**Point defects in crystals that contain germanium: substitution energy, change in volume per atom and distance to the site's neighbours**

Calculations with PBEsol in the unnamed code supply the substitution energy, change in volume per atom and distance to the site's neighbours of the 12 point defects in crystals that contain germanium shown below.

| crystal | crystal structure | defect | substitution energy (eV) | change in volume (%) | mean distance to neighbours (Å) |
|---|---|---|---|---|---|
| Si9Ge | R3m | P-doped, cell of 40 atoms | 0.1 | -0.660 | 2.346 |
| Mo3Ge | Pm-3n | Nb-doped, cell of 32 atoms | -0.5 | 0.425 | 2.864 |
| MoSiGe | I4mm | Ga-doped, cell of 27 atoms | 0.5 | 0.636 | 2.682 |
| PtGe | Pnma | Sn-doped, cell of 32 atoms | 0.1 | 1.246 | 2.684 |
| CdCu2GeSe4 | I-42m | P-doped, cell of 32 atoms | 0.8 | -1.008 | 2.305 |
| GeSn | zinc blende | In-doped, cell of 32 atoms | 0.3 | -0.164 | 2.622 |
| Ti8Si7Ge | C2/m | Ga-doped, cell of 32 atoms | 0.2 | 0.357 | 2.753 |
| Ni8Ge | I4/mmm | Cu-doped, cell of 27 atoms | 0.2 | 0.304 | 2.473 |
| Mg2Ge | antifluorite | Li-doped, cell of 48 atoms | -0.1 | -0.226 | 2.768 |
| GeO2 | P4_2/mnm | Sn-doped, cell of 48 atoms | 0.6 | 1.816 | 2.019 |
| SiGeO4 | C222_1 | P-doped, cell of 24 atoms | 5.3 | 5.802 | 2.247 |
| Ge7SnC4 | Cm | Sb-doped, cell of 36 atoms | 0.8 | 2.779 | 2.485 |

The substitution energy ranges from -0.5 eV for Nb-doped Mo3Ge to 5.3 eV for P-doped SiGeO4. Crystals with a higher substitution energy tend, on the whole, to have a smaller distance to the site's neighbours. An exception is found in Ga-doped MoSiGe and P-doped Si9Ge. The substitution energy of Ga-doped MoSiGe is higher (0.5 eV against 0.1 eV), but its distance to the site's neighbours, at 2.682 Å, is larger than that of P-doped Si9Ge, at 2.346 Å.

The defects are neutral, and their energies refer to atoms exchanged with the pure elements.